# Gadolinium-doped crystals: computed maximum gap near the Fermi level, distance to the site's neighbours and change in volume per atom

Calculated values of the maximum gap near the Fermi level, distance to the site's neighbours and change in volume per atom are reported for 6 gadolinium-doped crystals. All calculations were performed with the unnamed code at the PBEsol level.

| crystal | crystal structure | defect | max. gap near the Fermi level (eV) | mean distance to neighbours (Å) | change in volume (%) |
|---|---|---|---|---|---|
| PbTe | rock salt | Gd-doped, cell of 32 atoms | 0.7 | 3.1395 | -0.3 |
| Bi2SeO2 | I4/mmm | Gd-doped, cell of 25 atoms | 0.9 | 2.2953 | -0.5 |
| SrTiO3 | I4/mcm | Gd-doped, cell of 40 atoms | 1.8 | 2.1513 | 3.9 |
| BaTiO3 | Amm2 | Gd-doped, cell of 40 atoms | 2.5 | 2.1967 | 4.6 |
| HfO2 | P4_2/nmc | Gd-doped, cell of 24 atoms | 3.3 | 2.2899 | 2.2 |
| CaF2 | fluorite | Gd-doped, cell of 24 atoms | 3.6 | 2.3787 | 2.8 |

As a general tendency, crystals whose change in volume per atom is larger have a smaller distance to the site's neighbours. An exception is provided by Gd-doped PbTe and Gd-doped Bi2SeO2: Gd-doped PbTe has the larger change in volume per atom (-0.3 % against -0.5 %), yet its distance to the site's neighbours is larger (3.1395 Å against 2.2953 Å). With 4.6 %, the change in volume per atom of Gd-doped BaTiO3 is the largest in the set. The smallest change in volume per atom, -0.5 %, is calculated for Gd-doped Bi2SeO2.